For 11 crystals of space group Amm2 that contain oxygen, effective electron mass, volume per atom, band gap and effective hole mass were computed with r2SCAN, using VASP, and are collected below.

| crystal | electron mass (mₑ) | volume per atom (Å³) | band gap (eV) | hole mass (mₑ) |
|---|---|---|---|---|
| MgCd3O4 | 0.184 | 15.9 | 0.72 | 0.475 |
| CaHf2PbO6 | 0.772 | 13.5 | 3.78 | 0.657 |
| ZrSiPb2O6 | 0.319 | 13.4 | 2.79 | 0.502 |
| CrMoO6 | 0.956 | 14.2 | 1.75 | 1.528 |
| NaScHf2O6 | 0.707 | 13.5 | 3.80 | 1.742 |
| ZrTiAl4O10 | 3.956 | 10.6 | 3.62 | 1.122 |
| Ca8Bi3AsO2 | 0.257 | 25.8 | 1.35 | 0.260 |
| ZrSn2Pb3O9 | 0.460 | 14.1 | 3.13 | 0.985 |
| BaHf2PbO6 | 0.908 | 14.3 | 4.21 | 1.628 |
| ZrHfGe2O6 | 0.559 | 14.0 | 2.81 | 0.804 |
| SrCaHf2O6 | 0.562 | 13.3 | 4.36 | 1.284 |

Of all entries, SrCaHf2O6 comes out with the largest band gap (4.36 eV) and MgCd3O4 with the smallest band gap (0.72 eV). There is a general tendency for a larger effective hole mass to come with a larger band gap. Compared with CaHf2PbO6, CrMoO6 has a larger effective hole mass, 1.528 mₑ against 0.657 mₑ, and nevertheless a smaller band gap, 1.75 eV against 3.78 eV. Mean band gap: 3.79 eV for the 5 crystals that contain hafnium, 2.23 eV for all others.